**Computed distance to the site's neighbours and maximum gap near the Fermi level of selected point defects in crystals that contain selenium**

The distance to the site's neighbours and maximum gap near the Fermi level of 13 point defects in crystals that contain selenium were computed with tblite, using GFN1-xTB, and are shown in the following table.

| crystal | crystal structure | defect | mean distance to neighbours (Å) | max. gap near the Fermi level (eV) |
|---|---|---|---|---|
| PtSeS | – | P-doped, sheet, cell of 36 atoms | 2.35 | 0.7 |
| WSe2 | – | 8.33% Nb, sheet | 2.52 | 1.6 |
| WSeS | – | 14.3% Cr, sheet | 2.37 | 1.2 |
| WMoSeS3 | P3m1 | Cr-doped, cell of 24 atoms | 2.38 | 0.6 |
| W2SeS3 | C2/m | Cr-doped, cell of 24 atoms | 2.37 | 0.8 |
| MoSeS | P-6m2 | As-doped, cell of 24 atoms | 2.62 | 0.7 |
| Pt3Se4S2 | – | Te-doped, sheet, cell of 27 atoms | 2.65 | 1.0 |
| WMoSe2S2 | Pm | As-doped, cell of 24 atoms | 2.58 | 0.8 |
| MoSe2 | – | 8.33% V, sheet | 2.45 | 0.8 |
| Ti4TeSe3S4 | – | Cl-doped, sheet, cell of 36 atoms | 2.64 | 0.2 |
| W2Se3S | P3m1 | P-doped, cell of 24 atoms | 2.46 | 0.5 |
| WMoSe4 | – | Ta-doped, sheet, cell of 36 atoms | 2.55 | 1.7 |
| Mo4SeS7 | Pm | 14.3% As | 2.63 | 0.5 |

Of the crystals in the table, Te-doped Pt3Se4S2 has the largest distance to the site's neighbours (2.65 Å) and P-doped PtSeS the smallest (2.35 Å). In this table, the distance to the site's neighbours and the maximum gap near the Fermi level show no clear relation.